### Maximum instantaneous d-shell moment and maximum lasting d-shell moment computed for a set of crystals of space group Cmcm

The table lists the maximum instantaneous d-shell moment and maximum lasting d-shell moment of 12 crystals of space group Cmcm, calculated with PBEsol+DMFT in w2dynamics. The crystal structures had been relaxed beforehand with a different method, r2SCAN. The DMFT results are for the paramagnetic state at 600 K. The mean atomic mass is given by the composition and needs no calculation.

\begin{tabular}{lrrr}
\hline
crystal & mean atomic mass (u) & max. instantaneous moment of a d shell (μB) & max. lasting moment of a d shell (μB) \\
\hline
NiCu2 & 62 & 0.97 & 0.172 \\
NbSi2 & 50 & 1.71 & 0.075 \\
NbB & 52 & 1.68 & 0.000 \\
CaPdS2O & 45 & 0.96 & 0.191 \\
SrPdS2O & 55 & 0.96 & 0.161 \\
FePbO2 & 74 & 3.75 & 3.669 \\
VCo2SiGe & 54 & 2.50 & 1.697 \\
MnPbO2 & 74 & 3.78 & 3.648 \\
NiPbO2 & 74 & 1.84 & 1.761 \\
BaPdS2O & 65 & 0.96 & 0.132 \\
CrB & 31 & 1.87 & 0.216 \\
FeCo3Ge & 61 & 2.73 & 2.518 \\
\hline
\end{tabular}

- The maximum instantaneous d-shell moment is almost equal for NiPbO2 and CrB, at 1.84 μB and 1.87 μB. Their maximum lasting d-shell moments differ clearly, at 1.761 μB and 0.216 μB.
- Crystals with a larger maximum instantaneous d-shell moment tend to have a larger maximum lasting d-shell moment.
- The tendency does not hold for NbSi2 and CaPdS2O. Although NbSi2 has a larger maximum instantaneous d-shell moment, 1.71 μB against 0.96 μB, its maximum lasting d-shell moment of 0.075 μB is smaller than the 0.191 μB of CaPdS2O.
- NbB and SrPdS2O also depart from the tendency. Although NbB has the larger maximum instantaneous d-shell moment of the two (1.68 μB against 0.96 μB), its maximum lasting d-shell moment of 0.000 μB is smaller than the 0.161 μB found for SrPdS2O.
- The 3 crystals that contain lead have a mean maximum instantaneous d-shell moment of 3.12 μB. The others have a mean maximum instantaneous d-shell moment of 1.59 μB.

A calculated result does not prove that a crystal can be made. Some of the crystals in this set exist only on paper.